Band gaps for a set of crystals that contain arsenic

Here we look at 7 crystals that contain arsenic. Their band gaps were calculated in GPAW with r2SCAN, and the table below shows the results. The crystal structures used here had been relaxed beforehand with PBE. Only the mean atomic mass stands apart here, as it is obtained from the formula and not from the calculations.

```
crystal       structure  mean atomic mass (u)  band gap (eV)
Tl2SnAs2S6          P-3                    79          1.246
InAs        zinc blende                    95          0.000
Li2NbAsO6            R3                    28          3.268
AlIn4As5            I-4                    86          0.337
Li2Zn2AsP           R3m                    42          1.429
Ga3SbAsP           P3m1                    73          0.000
InBSbAs            Pmm2                    81          0.000
```

There is a general tendency in the table for the band gap to decrease as the mean atomic mass increases. You can see an exception in AlIn4As5 and Ga3SbAsP: AlIn4As5 has the higher mean atomic mass of the two, 86 u compared with 73 u, and still its band gap (0.337 eV) is larger than that of Ga3SbAsP (0.000 eV). The 3 crystals that contain indium have a mean band gap of 0.112 eV, while the others average 1.486 eV.